# Table of minimum direct gaps for crystals that contain magnesium

The table below lists the calculated minimum direct gaps of 10 crystals that contain magnesium, obtained with G0W0@PBE in VASP. Before these calculations, all structures were relaxed with a different method, LDA. Unlike the other columns, the mean atomic mass comes from the chemical formula, not from the calculations.

| crystal | structure | minimum direct gap (eV) | mean atomic mass (u) |
|---|---|---|---|
| MgZnO2 | P3m1 | 3.71 | 30 |
| MgZnSi2O6 | R3 | 7.61 | 24 |
| Mg3ZnO4 | R-3m | 5.87 | 25 |
| MgO | Pm-3n | 5.33 | 20 |
| MgZnO2 | R-3m | 5.29 | 30 |
| MgZn2Se3 | P3m1 | 2.79 | 65 |
| Mg2SiSnN4 | I-4 | 3.91 | 31 |
| MgO | P6_3/mmc | 5.84 | 20 |
| MgHgSe2 | R3m | 0.92 | 96 |
| MgO | P4_2/mnm | 5.90 | 20 |

The minimum direct gap ranges from 0.92 eV for MgHgSe2 up to 7.61 eV for MgZnSi2O6. As a rule, though not without exceptions, a larger minimum direct gap goes with a lower mean atomic mass in this table. Against the tendency, MgZnSi2O6 combines a larger minimum direct gap than MgO (Pm-3n) (7.61 eV against 5.33 eV) with a mean atomic mass that is higher (24 u against 20 u). Among the crystals, 7 contain oxygen. Their mean minimum direct gap is 5.65 eV, while that of the others is 2.54 eV.